# Crystals of three elements: band gap and effective hole mass

Using CP2K with LDA, the band gap and effective hole mass were calculated for 10 crystals of three elements, and the results are collected in the table below. Before these calculations, the crystal structures were relaxed with PBE, which is another method. It should be said that the mean atomic mass is taken from the formula and not from the calculations.

```
crystal         band gap (eV)  hole mass (mₑ)  mean atomic mass (u)
ZnCd5Se6 (R3)             0.3            0.11                    92
Ga5As2P3 (R3m)            0.6            0.11                    59
Cu3AgO2 (R-3m)            0.6            0.55                    55
Ga5AsP4 (Imm2)            1.0            0.15                    55
Ga6AsN5 (P31m)            0.7            0.28                    47
Si4PbC5 (R3m)             0.4            0.61                    38
Rb3NaH4 (Pmmm)            1.7            0.63                    35
V2ZnO6 (C2)               2.4            2.18                    29
MnSO4 (Cmcm)              1.5            1.23                    25
B3P2N (P3m1)              0.5            0.37                    18
```

- When the crystals are compared, those with a larger effective hole mass usually show a lower mean atomic mass, though there may be exceptions.
- Rb3NaH4 departs from this tendency: its effective hole mass is larger than that of B3P2N (0.63 mₑ against 0.37 mₑ), yet its mean atomic mass is higher (35 u against 18 u).
- Taking only the 3 crystals that contain oxygen, the mean effective hole mass comes out as 1.32 mₑ, compared with 0.32 mₑ for the remaining ones.

With LDA, the calculated band gaps tend to be smaller than the measured values.